The following table gives the band gap, shear modulus, mean nearest-neighbour distance and Poisson's ratio for 6 crystals that contain germanium. These values come from PBE+D3(BJ) calculations carried out in SIESTA.

```
crystal,structure,band gap (eV),shear modulus (GPa),mean nearest-neighbour distance (Å),Poisson's ratio
ZnGeN2,R-3m,0.7,104.76,2.0954,0.2811
Mg6SiGe2,Immm,0.4,49.57,2.7352,0.1788
Mg6SiGeSn,Imm2,0.2,43.12,2.7603,0.1903
MgGeO2,P2_1/m,2.0,26.81,1.9688,0.3069
Ge2SnSe3S3,P31m,0.2,23.26,2.5393,0.2532
KAgGeF6,F-43m,2.1,9.94,2.0491,0.3848
```

The mean nearest-neighbour distance spans from 1.9688 Å for MgGeO2 to 2.7603 Å for Mg6SiGeSn. Where the mean nearest-neighbour distance is larger, the Poisson's ratio is usually lower. Compared with Mg6SiGe2, Mg6SiGeSn has a larger mean nearest-neighbour distance (2.7603 Å against 2.7352 Å) but a higher Poisson's ratio (0.1903 against 0.1788), contrary to the trend.